## Calculated bulk modulus, volume per atom and elastic constant C11 for crystals that contain nitrogen

We calculated bulk modulus, volume per atom and elastic constant C11 for 17 crystals that contain nitrogen. The runs used PET-MAD-S 1.6+D3(BJ) in UPET 0.3.1. Results are in the table.

```
crystal       structure  bulk modulus (GPa)  volume per atom (Å³)  C11 (GPa)
ZnSiN2              R3m                 192                 10.32     355.13
Sn3N4              P31c                 119                 16.84     184.52
ZnSiN2             P3m1                 191                 10.31     344.11
YAlGaN3            P3m1                 216                 10.57     400.45
GaAlN2             P3m1                 198                 10.80     372.29
YSc4N5           I4/mmm                 185                 11.87     392.84
YSc2Al2N5           R3m                 208                 10.57     409.31
HfNF       half-Heusler                 234                 11.21     483.07
Sc4GaN5          I4/mmm                 209                 10.82     431.17
Zr3N4             Fd-3m                 221                 13.44     319.51
YScAlN3            P3m1                 193                 11.23     366.67
Al3GaPN3         P6_3mc                 168                 12.59     283.90
B2PN              P-4m2                 239                  8.53     480.72
Al2InP2N           P3m1                  94                 18.37     130.88
SrCa2AsN         P4/mmm                  62                 22.59     147.10
RbN3             P4/mmm                  22                 19.13      31.45
SrCa2SbN         P4/mmm                  60                 24.09     131.96
```

The elastic constant C11 ranges from 31.45 GPa for RbN3 to 483.07 GPa for HfNF. The trend is positive. Crystals whose elastic constant C11 is higher usually show a higher bulk modulus. Compare YSc4N5 and Zr3N4. Elastic constant C11: 392.84 GPa and 319.51 GPa. Bulk modulus: 185 GPa and 221 GPa. So YSc4N5 has the higher elastic constant C11 but the lower bulk modulus.